**Crystals that contain yttrium, calculated Debye temperature and Young's modulus**

This table holds calculated Debye temperature and Young's modulus for 13 crystals that contain yttrium. The method is PBE, and the program is VASP 6.6.1.

```
crystal,structure,elastic Debye temperature (K),Young's modulus (GPa)
LuYN2,P4/mmm,532.21,313.72
La2LuYO6,P3m1,259.29,71.11
YGaN2,P3m1,366.88,101.90
LaY2ScO6,R3,445.93,146.34
Y2ScInN4,Cm,551.13,238.40
Y4PN3,Pm-3m,546.20,227.11
YAl3,Cu3Au type,495.64,142.18
Y3In2N5,R-3m,481.56,210.10
YPdBi,half-Heusler,231.31,95.58
YAlIn2,P4/mmm,261.75,79.79
YPtSb,half-Heusler,259.61,122.62
YSc2InN4,P4mm,622.80,271.82
YScN2,P4/mmm,710.54,317.08
```

Of all entries, YScN2 has the highest Young's modulus (317.08 GPa) and La2LuYO6 the lowest (71.11 GPa). A higher Debye temperature tends to go with a higher Young's modulus. Y2ScInN4 and LuYN2 break the pattern. The Debye temperature of Y2ScInN4 is higher (551.13 K against 532.21 K), but its Young's modulus is lower (238.40 GPa against 313.72 GPa). Mean Young's modulus: 240.02 GPa for the 7 crystals that contain nitrogen, 109.60 GPa for the rest.